# Band gaps of crystals of space group I-4

This file holds band gaps for 12 crystals of space group I-4. The values come from PBEsol calculations run in GPAW with local orbitals. Before these calculations, all structures had been relaxed with PBE. The mean atomic mass is not a calculated result. It follows from the formula.

\begin{tabular}{lrr}
\hline
crystal & band gap (eV) & mean atomic mass (u) \\
\hline
Zr2SiGeO8 & 3.768 & 34 \\
BeCdSi2P4 & 1.324 & 38 \\
ZrHfSiGeO8 & 3.982 & 42 \\
Hf2SiGeO8 & 4.224 & 49 \\
Ga2CdS4 & 1.997 & 54 \\
Ga2CdSe4 & 1.268 & 81 \\
MgTiCu2Te4 & 0.478 & 89 \\
MgCu2GeTe4 & 0.000 & 92 \\
MgCu2SnTe4 & 0.000 & 98 \\
MgHfCu2Te4 & 0.928 & 105 \\
MgCu2PbTe4 & 0.000 & 109 \\
Ga2CdTe4 & 0.979 & 109 \\
\hline
\end{tabular}

- In most cases, the mean atomic mass is lower where the band gap is larger. This is a tendency, not a rule.
- The trend does not hold for Ga2CdTe4 and MgCu2GeTe4. Band gap: 0.979 eV for Ga2CdTe4, 0.000 eV for MgCu2GeTe4. Mean atomic mass: 109 u for Ga2CdTe4, 92 u for MgCu2GeTe4. So Ga2CdTe4 has the larger band gap, but its mean atomic mass is higher.
- Hf2SiGeO8 and Zr2SiGeO8 are another exception. Hf2SiGeO8 has the larger band gap (4.224 eV against 3.768 eV), but its mean atomic mass is higher: 49 u against 34 u.